# Values of elastic constant C12, elastic constant C11, Poisson's ratio and volume per atom in crystals that contain cadmium

For 6 crystals that contain cadmium I have put together the elastic constant C12, elastic constant C11, Poisson's ratio and volume per atom below. None of these numbers are measured. They come from PBE+D3(BJ) calculations run in Quantum ESPRESSO.

| crystal | C12 (GPa) | C11 (GPa) | Poisson's ratio | volume per atom (Å³) |
|---|---|---|---|---|
| CdSnBr6 (R3) | 13.06 | 31 | 0.2757 | 31.21 |
| Cd2I3Cl (R-3m) | 15.75 | 43 | 0.2843 | 33.67 |
| RbCdBr3 (cubic perovskite) | 16.02 | 52 | 0.3088 | 33.35 |
| CdCl2 (CdI2 type) | 21.68 | 55 | 0.2947 | 25.01 |
| CdO (zinc blende) | 94.07 | 106 | 0.4265 | 16.67 |
| CdH2O2 (P-3m1) | 53.51 | 110 | 0.2910 | 9.97 |

The volume per atom ranges from 9.97 Å³ for CdH2O2 up to 33.67 Å³ for Cd2I3Cl. On the whole, the elastic constant C11 goes down as the volume per atom goes up: where the volume per atom is larger, the elastic constant C11 is mostly lower. Compare Cd2I3Cl with CdSnBr6: the volume per atom is 33.67 Å³ for Cd2I3Cl and 31.21 Å³ for CdSnBr6, so Cd2I3Cl has the larger volume per atom. Even so, its elastic constant C11 of 43 GPa is higher than the 31 GPa of CdSnBr6.